Using w2dynamics, the maximum instantaneous d-shell moment, maximum lasting d-shell moment and quasiparticle mass enhancement of 11 crystals of space group I4/mmm were calculated with PBEsol+DMFT. The results are set out in the table below. All structures had first been relaxed with r2SCAN, and the calculations were then done on them. The DMFT results are for the paramagnetic state at 600 K. The column for mean atomic mass is included for comparison. It is fixed by the formula rather than obtained from the calculations.

| crystal | max. instantaneous moment of a d shell (μB) | max. lasting moment of a d shell (μB) | mean atomic mass (u) | mass enhancement |
|---|---|---|---|---|
| Ca2VO4 | 1.57 | 0.634 | 28 | 2.000 |
| TiAl4Cu | 1.70 | 0.377 | 37 | 1.179 |
| Al3Ru2 | 1.36 | 0.023 | 57 | 1.080 |
| V2Ga | 1.90 | 0.306 | 57 | 1.351 |
| Nb4N3 | 1.63 | 0.088 | 59 | 1.100 |
| VGe2 | 1.90 | 0.206 | 65 | 1.252 |
| SrNi2Ge2 | 0.98 | 0.071 | 70 | 1.215 |
| HfNi2Si2 | 0.96 | 0.053 | 70 | 1.135 |
| ZrTiGe | 1.63 | 0.183 | 71 | 1.147 |
| Co2Ni5Pt | 1.81 | 1.429 | 76 | 2.997 |
| NiAuSn | 0.97 | 0.119 | 125 | 1.367 |

The largest quasiparticle mass enhancement in the table belongs to Co2Ni5Pt, at 2.997, and the smallest to Al3Ru2, at 1.080. There is a tendency for quasiparticle mass enhancement and maximum lasting d-shell moment to go together: a larger quasiparticle mass enhancement generally comes with a larger maximum lasting d-shell moment. An exception is NiAuSn: its quasiparticle mass enhancement is larger than that of TiAl4Cu (1.367 against 1.179), yet its maximum lasting d-shell moment is smaller (0.119 μB against 0.377 μB). The comparison of SrNi2Ge2 with ZrTiGe provides a further case. For SrNi2Ge2 the quasiparticle mass enhancement is 1.215, which is larger than the 1.147 found for ZrTiGe, and yet the maximum lasting d-shell moment of SrNi2Ge2, at 0.071 μB, is smaller than that of ZrTiGe, at 0.183 μB.